Crystals of space group Fm-3m that contain oxygen and their minimum direct gap and lattice parameter a

The minimum direct gap and lattice parameter a given below for 14 crystals of space group Fm-3m that contain oxygen were obtained from r2SCAN calculations performed with GPAW. Unlike the other columns, the mean atomic mass is obtained from the formula alone and not from the calculations.

```
crystal    minimum direct gap (eV)  mean atomic mass (u)   a (Å)
NaLaZr2O6                    3.200                  44.0  8.2216
HfTiPb2O6                    2.937                  73.7  8.0668
Ba2ZnWO6                     3.554                  62.0  8.1396
Rb2NbVO6                     0.860                  41.1  7.8934
SrV2O6                       0.203                  31.7  7.4895
Sr2SnPbO6                    0.546                  59.7  8.2732
WPb3O6                       0.729                  90.1  8.5880
MgV2O6                       0.226                  24.7  7.3615
Ba2VInO6                     2.045                  53.6  8.1366
Sr2ZrGeO6                    4.884                  43.5  7.9240
Sr2NbInO6                    4.245                  47.9  8.1673
Ba2MgWO6                     3.407                  57.9  8.1297
CaMoPb2O6                    2.108                  64.6  8.2766
LuScAl2O6                    2.131                  37.0  7.2844
```

There is a broad tendency for the lattice parameter a to increase with the mean atomic mass: entries with a higher mean atomic mass mostly show a larger lattice parameter a. A comparison of HfTiPb2O6 and NaLaZr2O6 runs against this tendency. HfTiPb2O6 has the higher mean atomic mass of the two (73.7 u against 44.0 u), while its lattice parameter a (8.0668 Å) is smaller than that of NaLaZr2O6 (8.2216 Å). Across the table, the lattice parameter a is largest for WPb3O6 (8.5880 Å) and smallest for LuScAl2O6 (7.2844 Å). The 4 crystals that contain lead have a mean lattice parameter a of 8.3011 Å, compared with 7.8748 Å for the remainder.